# Point defects in crystals that contain indium: distance to the site's neighbours and change in volume per atom

The table lists the distance to the site's neighbours and change in volume per atom of 10 point defects in crystals that contain indium, all calculated with SevenNet-l3i5+D3(BJ) in SevenNet 0.13.0.

```
crystal     crystal structure                      defect  mean distance to neighbours (Å)  change in volume (%)
Al2GaInN4                  Pm  Si-doped, cell of 32 atoms                            1.777                 -1.50
Al2In5P7                  R3m  Si-doped, cell of 42 atoms                            2.329                 -0.32
Ga5InP6                  P3m1                    6.67% Zn                            2.365                 -0.20
GaIn3Se2S2               P3m1   P-doped, cell of 32 atoms                            2.508                  0.39
Al3Ga2InP6                 Cm  Sn-doped, cell of 36 atoms                            2.508                  1.31
AlIn2SbP2                P3m1  Sn-doped, cell of 36 atoms                            2.558                  0.08
In6SbAs5                   Pm                    8.33% Cd                            2.634                 -0.68
LiInI2Br2                P2/m  Zn-doped, cell of 24 atoms                            2.793                 -1.55
Ga3InTeSe3               P3m1   I-doped, cell of 32 atoms                            2.846                  2.51
GaInTe2                  P3m1                    16.7% Br                            2.973                 -1.63
```

No clear relation between the distance to the site's neighbours and the change in volume per atom appears in this table. Of the crystals in the table, I-doped Ga3InTeSe3 has the largest change in volume per atom, at 2.51 %, and GaInTe2 with 16.7% Br the smallest, at -1.63 %.